### Screening crystals that contain magnesium by band gap and effective electron mass

This screening covered 8 crystals that contain magnesium. Their band gap and effective electron mass were computed with r2SCAN+D3(BJ) in GPAW and are collected in the table. Unlike the other columns, the mean atomic mass comes from the formula alone, not from the calculations.

| crystal | structure | band gap (eV) | electron mass (mₑ) | mean atomic mass (u) |
|---|---|---|---|---|
| MgCl2 | CdI2 type | 6.4 | 0.377 | 31.74 |
| MgZnCl4 | P-4m2 | 4.8 | 0.448 | 38.58 |
| MgZnI4 | P2/m | 2.4 | 0.523 | 99.55 |
| MgZnBrN | R3m | 1.8 | 0.189 | 45.90 |
| Mg2In2Te2S3 | P-3m1 | 1.5 | 0.323 | 69.96 |
| Mg2C | antifluorite | 1.1 | 0.266 | 20.21 |
| Mg3BeC2 | Pn-3m | 1.1 | 0.262 | 17.66 |
| Mg2AsBr | R3m | 0.5 | 0.193 | 50.86 |

In this set, a larger band gap generally comes with a larger effective electron mass, although the relation is not strict. Compare MgZnBrN and Mg2C. The band gap of MgZnBrN (1.8 eV) is larger than that of Mg2C (1.1 eV), but the effective electron mass of MgZnBrN (0.189 mₑ) is smaller than that of Mg2C (0.266 mₑ). MgCl2 has the largest band gap in the set, at 6.4 eV, while the smallest band gap belongs to Mg2AsBr, at 0.5 eV.